## Results on degree of spin polarisation near the Fermi level, maximum atomic spin moment and density of states near the Fermi level for crystals of space group C2/m

So far, 7 crystals of space group C2/m have been calculated with LDA in FLEUR MaX-R8.1, and their degree of spin polarisation near the Fermi level, maximum atomic spin moment and density of states near the Fermi level are listed in the table. The crystal structures used here had been relaxed beforehand with PBEsol. Only the mean atomic mass does not come from the calculations, since it follows directly from the formula.

```
crystal   degree of spin polarisation (%)  max. spin moment of an atom (μB)  DOS within 0.2 eV of the Fermi level (states/eV per atom)  mean atomic mass (u)
FeCo2Ni3                            65.80                             2.443                                                       1.15                  58.3
CoNi6                               75.21                             1.671                                                       1.37                  58.7
CoNi5                               74.75                             1.668                                                       1.34                  58.7
MnCoGe2                             20.24                             0.494                                                       0.73                  64.8
Co5NiIr2                            14.73                             1.594                                                       1.40                  92.2
CoPd5                               46.61                             2.086                                                       1.39                  98.5
Co3NiIr2                             8.25                             1.391                                                       1.40                 103.3
```

Looking across the table, mean atomic mass tends to fall as degree of spin polarisation near the Fermi level rises, although the trend is not strict. For CoNi6 and FeCo2Ni3, things go the other way: CoNi6 leads in degree of spin polarisation near the Fermi level with 75.21 % against 65.80 %, but its mean atomic mass is higher, at 58.7 u compared with 58.3 u.